# Minimum direct gaps computed for crystals that contain lead

For 7 crystals that contain lead, the table reports the minimum direct gaps, computed at the revPBE level in Quantum ESPRESSO 7.5. Prior to these calculations, all structures had been relaxed using r2SCAN. Mean atomic masses are derived from the formulas and do not depend on the calculations.

| crystal | structure | minimum direct gap (eV) | mean atomic mass (u) |
|---|---|---|---|
| Cu2PbO2 | C2/c | 0.830 | 73.3 |
| Li2PbO2 | C2/c | 2.693 | 50.6 |
| CdPbTe2 | I4/mcm | 0.440 | 143.7 |
| Ag2PbO2 | C2/c | 1.641 | 91.0 |
| Na2PbO2 | C2/c | 2.155 | 57.0 |
| Pb6SeS5 | C2/m | 0.496 | 123.5 |
| PbSe | rock salt | 0.440 | 143.1 |

The mean atomic mass and the minimum direct gap broadly move in opposite directions: where the mean atomic mass is higher, the minimum direct gap is usually smaller. One case that departs from this is Ag2PbO2, whose mean atomic mass of 91.0 u exceeds the 73.3 u of Cu2PbO2, while its minimum direct gap of 1.641 eV is larger than the 0.830 eV of Cu2PbO2. The 4 crystals that contain oxygen have a mean minimum direct gap of 1.830 eV, compared with 0.459 eV for the others.